**Mean nearest-neighbour distance, electron affinity and band gap for a set of films with (100) faces**

The table lists the mean nearest-neighbour distance, electron affinity and band gap of 10 films with (100) faces, all calculated with LDA in CP2K.

\begin{tabular}{lrrrrr}
\hline
crystal & crystal structure & film & mean nearest-neighbour distance (Å) & electron affinity (eV) & band gap (eV) \\
\hline
RbPC2N2(100) & – & 9 Å, P at the surface & 1.551 & 2.4 & 2.880 \\
TiO2(100) & – & 14 Å, O at the surface & 1.855 & 5.7 & 2.103 \\
TiSiO4(100) & Cmmm & 12.6 Å & 1.768 & 6.8 & 1.105 \\
Al2InSbAs2(100) & Imm2 & 8.4 Å & 2.487 & 4.2 & 0.838 \\
Sc2GeTe4(100) & I-4m2 & 5.8 Å & 2.737 & 4.5 & 0.632 \\
GePbTe2(100) & – & 12 Å, Pb at the surface & 2.881 & 3.6 & 0.607 \\
AlGa4Sb5(100) & Imm2 & 8.7 Å & 2.614 & 4.1 & 0.586 \\
GaIn2N3(100) & Cmc2\_1 & 15.6 Å & 1.998 & 5.0 & 0.519 \\
Sc2AlN3(100) & C2/m & 13.8 Å & 2.058 & 3.9 & 0.404 \\
Sc2GeTe3Se(100) & Imm2 & 8.6 Å & 2.659 & 4.5 & 0.315 \\
\hline
\end{tabular}

The electron affinity ranged from 2.4 eV for RbPC2N2(100) to 6.8 eV for TiSiO4(100). Within this table, no clear connection was found between the mean nearest-neighbour distance of a crystal and its electron affinity.